**Computed values of maximum atomic spin moments for crystals of space group R-3c**

Calculations with r2SCAN in VASP were carried out for 10 crystals of space group R-3c, and the resulting maximum atomic spin moments are tabulated below. The geometries were taken from an earlier relaxation carried out with PBE+U. The column of mean atomic masses was derived from the formulas, not from the calculations.

| crystal | mean atomic mass (u) | max. spin moment of an atom (μB) |
|---|---|---|
| Ba3FeRhO6 | 60.6 | 4.0 |
| BaMnB2O6 | 31.0 | 2.9 |
| Ba3MnZnO6 | 57.1 | 2.9 |
| Mg4MnO6 | 22.6 | 2.8 |
| Sr3CrNiO6 | 42.7 | 2.0 |
| Sr3NiRhO6 | 47.3 | 1.6 |
| Sr3LiVO6 | 37.9 | 0.0 |
| Ba3NaVO6 | 52.9 | 0.0 |
| Ca3LiVO6 | 24.9 | 0.0 |
| Ba3LiVO6 | 51.4 | 0.0 |

The table may be divided into the 4 crystals that contain vanadium and the others. The mean maximum atomic spin moment is 0.0 μB in the first group and 2.7 μB in the second. If the crystals are sorted by mean atomic mass, the values of maximum atomic spin moment show no recognisable trend.